Calculated values (MEAM, LAMMPS) of the mean nearest-neighbour distance and surface energy are tabulated for 9 films with (0001) faces.

```
crystal         crystal structure    film  mean nearest-neighbour distance (Å)  surface energy (J/m²)
Li(0001)                      hcp   5.0 Å                                 2.93                   0.36
Ti(0001)                      hcp  13.9 Å                                 2.87                   2.03
Ag(0001)                      hcp  18.8 Å                                 2.86                   0.82
Pd(0001)                      hcp   4.6 Å                                 2.73                   1.38
Ir(0001)                      hcp   6.7 Å                                 2.71                   2.75
Rh(0001)                      hcp   4.4 Å                                 2.68                   2.53
TiNi3(0001)              P6_3/mmc  10.3 Å                                 2.51                   2.10
Co(0001)                 P6_3/mmc   6.0 Å                                 2.46                   2.10
Fe4CoNi2(0001)               R-3m   5.7 Å                                 2.38                   2.29
```

Of all entries, the surface energy is highest for Ir(0001), at 2.75 J/m², and lowest for Li(0001), at 0.36 J/m². A higher surface energy tends to go with a smaller mean nearest-neighbour distance, though not in every case. Ir(0001) and Co(0001) run against this. Ir(0001) has the higher surface energy (2.75 J/m² against 2.10 J/m²), but its mean nearest-neighbour distance, 2.71 Å, is larger than the 2.46 Å of Co(0001).